### Density of states near the Fermi level, defect formation energy and outward shift of the neighbours across point defects in crystals that contain tantalum, calculated values

The table below lists the density of states near the Fermi level, defect formation energy and outward shift of the neighbours of 8 point defects in crystals that contain tantalum, which I calculated with PBEsol in the unnamed code.

| crystal | crystal structure | defect | DOS within 0.4 eV of the Fermi level (states/eV per atom) | defect formation energy (eV) | mean outward shift of neighbours (Å) |
|---|---|---|---|---|---|
| Ta8Pt | I4/mmm | Ta vacancy (14-fold site), cell of 26 atoms | 0.826 | 3.25 | −0.03 |
| TaW2Si6 | C2/m | Si vacancy (next to 5 Si and 5 W), cell of 26 atoms | 0.335 | 3.07 | −0.03 |
| TiTaSi4 | F222 | Si-on-Ta antisite, cell of 48 atoms | 0.340 | 4.42 | 0.00 |
| TaNi5 | F-43m | Ni vacancy (16-fold site), cell of 23 atoms | 0.892 | 2.17 | 0.01 |
| HfTa4C5 | C2/m | Hf-on-Ta antisite (site 1 of 2), cell of 30 atoms | 0.279 | −0.73 | 0.03 |
| TaW7N8 | Pm | W vacancy (site 2 of 7), cell of 31 atoms | 0.392 | −2.09 | 0.05 |
| Ti3Ta3Al2C4 | P3m1 | C vacancy (site 2 of 4), cell of 47 atoms | 0.403 | 2.67 | 0.05 |
| TaCo6W | P-6m2 | Ta-on-Co antisite (site 2 of 2), cell of 24 atoms | 0.899 | 1.60 | 0.06 |

I see a tendency for the outward shift of the neighbours to run against the defect formation energy: where the defect formation energy is higher, the outward shift of the neighbours is mostly smaller. I find that the Si-on-Ta antisite in TiTaSi4 and the Si vacancy in TaW2Si6 break the tendency. The Si-on-Ta antisite in TiTaSi4 has the higher defect formation energy (4.42 eV to 3.07 eV), while its outward shift of the neighbours, 0.00 Å, is larger than that of the Si vacancy in TaW2Si6, −0.03 Å. For the defects, which are neutral, the energies assume exchange of atoms with the pure elements.